## The basal-plane Drude plasma energy and product of resistivity and mean free path of crystals of space group R-3m

In the following table I have gathered the basal-plane Drude plasma energy and product of resistivity and mean free path of 10 crystals of space group R-3m, which were obtained from r2SCAN calculations carried out in the unnamed plane-wave code.

```
crystal	basal-plane Drude plasma energy (eV)	resistivity × mean free path (×10⁻¹⁶ Ω m²)
InCuSn	7.3	11.08
TiTaC2	6.3	9.52
Ta2Re3	6.2	9.21
ZrNbC2	5.6	10.90
Zn2InN	5.5	17.69
InCd2N	5.4	17.50
Sc2SeS	4.3	17.64
Ta2Al3Pt	3.9	16.13
PdIrO2	3.7	26.27
ZrHfC2	3.4	29.60
```

The basal-plane Drude plasma energy and the product of resistivity and mean free path appear to be inversely linked, since a higher basal-plane Drude plasma energy generally comes with a smaller product of resistivity and mean free path in this set. When Zn2InN and Ta2Al3Pt are compared, the tendency is reversed: Zn2InN has the higher basal-plane Drude plasma energy, 5.5 eV against 3.9 eV, yet its product of resistivity and mean free path is larger, 17.69 ×10⁻¹⁶ Ω m² against 16.13 ×10⁻¹⁶ Ω m². At 29.60 ×10⁻¹⁶ Ω m², the product of resistivity and mean free path of ZrHfC2 is the largest in the table, whereas Ta2Re3 has the smallest product of resistivity and mean free path, with 9.21 ×10⁻¹⁶ Ω m². The 3 crystals that contain tantalum have a mean product of resistivity and mean free path of 11.62 ×10⁻¹⁶ Ω m², compared with 18.67 ×10⁻¹⁶ Ω m² for the rest.